# Point defects in crystals that contain gallium: density of states near the Fermi level and change in volume per atom

The table below lists density of states near the Fermi level and change in volume per atom for 12 point defects in crystals that contain gallium. All values were calculated at the r2SCAN level with VASP 6.6.1.

```
crystal,crystal structure,defect,DOS within 0.4 eV of the Fermi level (states/eV per atom),change in volume (%)
AlGaAsN,P3m1,"Se-doped, cell of 36 atoms",0.07,0.636
Al2Ga4As3N3,P3m1,"In-doped, cell of 36 atoms",0.07,1.291
Ga3Te4,Fd-3m,16.7% Zn,0.20,-1.339
SrGa4,I4/mmm,12.5% Cd,0.25,2.703
GaAu,Pnma,12.5% Si,0.25,-0.397
GaIn2Sb3,P3m1,"Hf-doped, cell of 24 atoms",0.27,-0.110
Li2GaAu,F-43m,"Zn-doped, cell of 32 atoms",0.29,0.008
KGa2In2,I4/mmm,25% Al,0.30,1.051
GaIn2Te2Se,P3m1,12.5% Pb,0.37,1.758
GaInTe2,R-3m,"Sn-doped, cell of 28 atoms",0.41,2.000
GaMo3,Pm-3n,"Si-doped, cell of 32 atoms",0.43,-0.434
MnGaCo2,Heusler,"Cu-doped, cell of 32 atoms",0.69,0.998
```

The change in volume per atom and the density of states near the Fermi level show no consistent trend with respect to each other here.